### Crystals that contain gallium: calculated shear modulus, effective hole mass, linear thermal expansion coefficient at 300 K and formation energy

Calculated shear modulus, effective hole mass, linear thermal expansion coefficient at 300 K and formation energy of 15 crystals that contain gallium are collected in the table. All values were obtained with PBEsol in VASP 6.6.1.

| crystal | shear modulus (GPa) | hole mass (mₑ) | linear thermal expansion at 300 K (×10⁻⁶/K) | formation energy (eV/atom) |
|---|---|---|---|---|
| Li2GaInTe4 (I-4) | 11.28 | 0.4 | 9.00 | -0.5770 |
| GaInCdTe4 (I-4) | 16.48 | 0.2 | 9.61 | -0.3240 |
| Ga2CdSe4 (I-4) | 20.31 | 0.3 | 8.84 | -0.5868 |
| Ga2HgS4 (I-4) | 22.89 | 0.4 | 8.72 | -0.5764 |
| AlGaHgS4 (I-4) | 22.98 | 0.4 | 8.24 | -0.7091 |
| Ga2S3 (Cc) | 25.36 | 0.7 | 9.53 | -0.6857 |
| AlGa2Sb3 (I-4m2) | 30.39 | 0.1 | 5.69 | -0.1150 |
| YGaN2 (P-4m2) | 32.61 | 1.4 | 4.05 | -0.9088 |
| Al2GaAs3 (P3m1) | 40.62 | 0.2 | 4.38 | -0.3935 |
| Al3GaAs3P (R3m) | 41.96 | 0.2 | 4.43 | -0.4312 |
| AlGa3P4 (R3m) | 51.30 | 0.2 | 4.61 | -0.4461 |
| GaP (zinc blende) | 53.17 | 0.2 | 4.92 | -0.4058 |
| AlGaBP3 (P3m1) | 60.15 | 0.3 | 4.16 | -0.2321 |
| Ga3BP4 (P-43m) | 64.76 | 0.3 | 4.85 | -0.2823 |
| AlGaIn2N4 (P-42m) | 75.95 | 0.3 | 3.68 | -0.4889 |

Where the shear modulus is higher, the linear thermal expansion coefficient at 300 K is usually smaller. Compared with YGaN2, Ga3BP4 has a higher shear modulus (64.76 GPa against 32.61 GPa) but a larger linear thermal expansion coefficient at 300 K (4.85 ×10⁻⁶/K against 4.05 ×10⁻⁶/K), contrary to the trend. Averaged over the 3 crystals that contain sulfur, the linear thermal expansion coefficient at 300 K is 8.83 ×10⁻⁶/K, against 5.68 ×10⁻⁶/K for the other crystals. The linear thermal expansion coefficient at 300 K is largest for GaInCdTe4 (9.61 ×10⁻⁶/K) and smallest for AlGaIn2N4 (3.68 ×10⁻⁶/K).